**Table of gap between filled and empty levels and maximum atomic spin moment for point defects in crystals that contain indium**

Below are 6 point defects in crystals that contain indium with their gap between filled and empty levels and maximum atomic spin moment. All values were calculated with B3LYP using VASP. The crystal structures were relaxed beforehand with r2SCAN.

| crystal | crystal structure | defect | gap between filled and empty levels (eV) | max. spin moment of an atom (μB) |
|---|---|---|---|---|
| NbInO4 | P2/c | Ti-doped, cell of 24 atoms | 0.0 | 0.18 |
| Sc2GaInN4 | P3m1 | Sc vacancy (site 2 of 2), cell of 31 atoms | 1.5 | 0.57 |
| ZnAlInSe4 | I-4 | N-doped, cell of 35 atoms | 1.6 | 0.55 |
| GaInN2 | P3m1 | Hg-doped, cell of 36 atoms | 0.0 | 0.18 |
| AlGa3In2N6 | P3m1 | In vacancy (site 1 of 2), cell of 35 atoms | 1.1 | 0.53 |
| Sc3Ga2InN6 | P3m1 | Ga vacancy (site 1 of 2), cell of 47 atoms | 0.0 | 0.28 |

As a rule, a larger gap between filled and empty levels goes with a larger maximum atomic spin moment, though not in every case. An exception: N-doped ZnAlInSe4, with gap between filled and empty levels 1.6 eV, has a maximum atomic spin moment of 0.55 μB, while the Sc vacancy in Sc2GaInN4, with gap between filled and empty levels 1.5 eV, has 0.57 μB. So N-doped ZnAlInSe4 has the larger gap between filled and empty levels, but its maximum atomic spin moment is smaller.